## Crystals that contain zinc: density, formation energy and mean nearest-neighbour distance

For 9 crystals that contain zinc, the density, formation energy and mean nearest-neighbour distance were calculated with PBE. The calculations were run in VASP 6.6.1, and the results are collected in the table.

```
crystal      structure  density (g/cm³)  formation energy (eV/atom)  mean nearest-neighbour distance (Å)
Hf4ZnPbC2        P-6m2            12.10                       -0.63                                2.474
Zn3AlPt3Sn        Amm2            12.04                       -0.40                                2.621
ZnPb3           I4/mmm             9.93                        0.12                                3.417
Zn4Ni5Si        P4/mmm             8.09                       -0.31                                2.477
Mg2Zn2AgAu       P-6m2             7.58                       -0.27                                2.731
Zn2Cd2HgSe5       P3m1             5.74                       -0.54                                2.582
Zn2GeSbP          P4mm             5.21                        0.19                                2.688
Zn2CdSe3            Cm             5.20                       -0.66                                2.512
Ca2ZnBN3        I4/mmm             3.44                       -0.70                                1.837
```

Of all crystals in the table, Ca2ZnBN3 has the lowest formation energy (-0.70 eV/atom) and Zn2GeSbP the highest (0.19 eV/atom). Crystals with a higher formation energy tend to have a larger mean nearest-neighbour distance as well. Zn4Ni5Si and Zn2Cd2HgSe5 go against this. Although the formation energy of Zn4Ni5Si (-0.31 eV/atom) is higher than that of Zn2Cd2HgSe5 (-0.54 eV/atom), a smaller mean nearest-neighbour distance is obtained for Zn4Ni5Si: 2.477 Å against 2.582 Å.